Computed elastic constant C44, band gap, mean nearest-neighbour distance and Debye temperature for a set of crystals of two elements

This table shows the elastic constant C44, band gap, mean nearest-neighbour distance and Debye temperature of 14 crystals of two elements. None of the values is measured: all were calculated in VASP with RPBE.

| crystal | structure | C44 (GPa) | band gap (eV) | mean nearest-neighbour distance (Å) | elastic Debye temperature (K) |
|---|---|---|---|---|---|
| NbAs | I4_1md | 82 | 0.00 | 2.651 | 417.3 |
| CrN | rock salt | 109 | 0.00 | 2.099 | 697.0 |
| YS | rock salt | 22 | 0.00 | 2.786 | 354.5 |
| TiRu | CsCl type | 83 | 0.00 | 2.684 | 477.1 |
| RuSi | CsCl type | 72 | 0.00 | 2.553 | 501.5 |
| NbP | I4_1md | 102 | 0.00 | 2.559 | 531.3 |
| RuGe | CsCl type | 42 | 0.00 | 2.646 | 355.6 |
| InSb | zinc blende | 24 | 0.00 | 2.908 | 185.7 |
| LiGa2 | fluorite | 6 | 0.00 | 2.635 | 135.9 |
| GeTe | rock salt | 26 | 0.45 | 3.037 | 273.8 |
| SnC | zinc blende | 109 | 0.51 | 2.218 | 459.2 |
| PbTe | rock salt | 14 | 0.96 | 3.321 | 170.4 |
| WN2 | P-6m2 | 222 | 1.03 | 1.655 | 667.0 |
| TiO2 | rutile | 110 | 1.84 | 1.971 | 763.0 |

There is a tendency in the table for the elastic constant C44 to be higher where the Debye temperature is higher. The tendency is not without exceptions. Compare RuSi with SnC: the Debye temperature of RuSi, 501.5 K, is higher than the 459.2 K of SnC, and yet the elastic constant C44 of RuSi, 72 GPa, is lower than that of SnC, 109 GPa. Of all the crystals listed, TiO2 has the highest Debye temperature, at 763.0 K. The lowest Debye temperature belongs to LiGa2, at 135.9 K.

Calculations with RPBE usually give band gaps that are smaller than measured.